The following 14 crystals that contain germanium are shown with transverse speed of sound and minimum optical phonon frequency. The calculations used PET-MAD-S 1.6 and were run in UPET. The mean atomic mass needs no calculation. The formula alone fixes it.

| crystal | structure | mean atomic mass (u) | transverse speed of sound (km/s) | min. optical phonon at Γ (cm⁻¹) |
|---|---|---|---|---|
| CsRbGe2Cl6 | Pm | 57.6 | 1.239 | 18.74 |
| Cs2GeSnI6 | P4/mmm | 121.9 | 1.447 | -98.71 |
| CsGeI2F | P4/mmm | 95.7 | 1.743 | -319.07 |
| Zr4GeBi7 | Pm | 158.4 | 1.991 | 45.24 |
| YCd2Ge2 | P-3m1 | 91.8 | 2.148 | 67.08 |
| Ga4GeSb2Se | I-42m | 84.3 | 2.358 | 61.68 |
| TiVGe2 | Pmmm | 61.0 | 2.695 | -37.00 |
| Ge7C | Amm2 | 65.1 | 2.840 | 39.05 |
| Si3Ge7 | Cm | 59.3 | 3.113 | 74.60 |
| Si5Ge6Sn | C2 | 57.9 | 3.158 | 78.53 |
| SiGe | Pmma | 50.4 | 3.502 | 111.10 |
| SiGe5N8 | R-3m | 35.9 | 5.394 | 155.96 |
| Si5GeSnC5 | Pm | 32.7 | 5.399 | 83.90 |
| Si4GeC5 | Imm2 | 24.5 | 6.688 | 189.56 |

Where the minimum optical phonon frequency is higher, the transverse speed of sound is mostly higher as well. Not every pair fits. For Zr4GeBi7 the minimum optical phonon frequency is 45.24 cm⁻¹, for TiVGe2 it is -37.00 cm⁻¹, so Zr4GeBi7 has the higher minimum optical phonon frequency. Its transverse speed of sound, 1.991 km/s, is still lower than that of TiVGe2, 2.695 km/s. The 3 crystals that contain caesium have a mean minimum optical phonon frequency of -133.01 cm⁻¹. The rest average 79.06 cm⁻¹. The minimum optical phonon frequency is highest for Si4GeC5 (189.56 cm⁻¹) and lowest for CsGeI2F (-319.07 cm⁻¹). Read negative values in the phonon table as imaginary frequencies. Any imaginary frequency marks the structure as unstable in this form.